Crystals that contain strontium, calculated density and band gap

Below are density and band gap of 13 crystals that contain strontium, all computed with LDA in Quantum ESPRESSO 7.5.

| crystal | density (g/cm³) | band gap (eV) |
|---|---|---|
| BaSrTa2O6 (P4/mmm) | 8.75 | 0.00 |
| SrPd2Si2 (I4/mmm) | 6.72 | 0.00 |
| Sr2RuSnO6 (I4/m) | 6.65 | 0.00 |
| SrLaCu4Si4 (Cmmm) | 6.07 | 0.00 |
| Sr2FeI6 (Fm-3m) | 5.83 | 0.42 |
| BaSr3O4 (Pm-3m) | 5.53 | 2.16 |
| SrPd2O6 (P-31m) | 5.53 | 0.00 |
| SrZn2AsP (P3m1) | 5.35 | 0.52 |
| SrCaCu4Si4 (Cmmm) | 5.22 | 0.00 |
| Sr2LaNbO6 (Amm2) | 4.97 | 1.84 |
| SrHBr (P4/nmm) | 4.69 | 3.18 |
| SrMgO2 (P4/mmm) | 4.47 | 1.92 |
| Sr2CaF6 (P-3m1) | 4.25 | 6.86 |

A higher density tends to go with a smaller band gap. Compare Sr2FeI6 with SrCaCu4Si4. With 5.83 g/cm³, Sr2FeI6 has the higher density (against 5.22 g/cm³), yet its band gap of 0.42 eV is larger than the 0.00 eV of SrCaCu4Si4. Band gaps from LDA are usually smaller than measured ones.